**Calculated formation energy, density and mean nearest-neighbour distance of crystals that contain silicon**

We used VASP with AM05 to calculate the formation energy, density and mean nearest-neighbour distance of 12 crystals that contain silicon. The table shows the values. Unlike the other columns, the mean atomic mass comes from the formula, not from the calculations.

```
crystal,structure,mean atomic mass (u),formation energy (eV/atom),density (g/cm³),mean nearest-neighbour distance (Å)
SiC,NiAs type,20,0.41,4.01,2.0251
CdSiAs2,I-42d,73,-0.11,5.05,2.4370
HfSiC2,P-4m2,58,0.04,7.42,1.9880
SiC,WC type,20,0.94,3.75,2.0752
Cd3Si3B2C2,P-6m2,47,0.74,5.45,2.1288
HfSiC2,R3m,58,0.00,7.40,1.9621
NiPd3Si8,Pm-3m,50,-0.34,5.54,2.3890
NbMoSiC,P3m1,57,-0.25,7.35,2.2886
Ti2SiGe,Immm,49,-0.59,5.51,2.6053
NiSi2,fluorite,38,-0.48,4.91,2.3283
NbCo6Si2Ge4,P-6m2,61,-0.46,8.35,2.3858
Ta2Si3Ge,Amm2,86,-0.47,9.77,2.6781
```

There is a tendency for the formation energy to decrease as the mean nearest-neighbour distance increases. For CdSiAs2 and NiSi2 the order is not as expected. CdSiAs2 has a larger mean nearest-neighbour distance (2.4370 Å against 2.3283 Å) and a higher formation energy (-0.11 eV/atom against -0.48 eV/atom). A second deviation occurs for SiC (WC type) and HfSiC2 (R3m). Although the mean nearest-neighbour distance of SiC (WC type) is larger (2.0752 Å against 1.9621 Å), its formation energy is higher (0.94 eV/atom against 0.00 eV/atom). At 2.6781 Å, the mean nearest-neighbour distance of Ta2Si3Ge is the largest in the set. The mean nearest-neighbour distance of HfSiC2 (R3m) is the smallest, at 1.9621 Å.